## Maximum zone-centre phonon frequency without LO shift, elastic constant C11, Young's modulus and elastic constant C13 in a set of crystals that contain indium

We calculated the maximum zone-centre phonon frequency without LO shift, elastic constant C11, Young's modulus and elastic constant C13 of 10 crystals that contain indium with LDA, using CP2K. The results are summarized in the table.

```
crystal             max. phonon at Γ, no LO shift (cm⁻¹)  C11 (GPa)  Young's modulus (GPa)  C13 (GPa)
In2Se3 (R-3m)                                     197.42     108.36                     58      25.67
GaInS2 (P4/mmm)                                   255.70     113.97                     76      48.32
GaInTeSe (P3m1)                                   259.03      76.36                     42      13.51
In2AsP (P3m1)                                     311.05     107.18                     77      35.30
AlIn2SbAs2 (P3m1)                                 311.54      95.62                     71      32.88
GaIn2As2P (I-4m2)                                 322.21     119.03                     89      51.48
Al2GaInSb4 (P-4m2)                                332.40      99.36                     75      39.95
AlInAs2 (R3m)                                     354.83     118.10                     88      36.20
InSbAsN (P3m1)                                    462.54     106.74                     61      41.29
ScInO3 (R3c)                                      645.33     315.48                    196     130.24
```

The highest Young's modulus in the table belongs to ScInO3, at 196 GPa, and the lowest to GaInTeSe, at 42 GPa. As a rule, the elastic constant C11 is higher where the Young's modulus is higher, though the trend is not strict. The trend does not hold for Al2GaInSb4 and In2Se3. Although Al2GaInSb4 has a higher Young's modulus (75 GPa versus 58 GPa), its elastic constant C11 is lower, at 99.36 GPa compared with 108.36 GPa.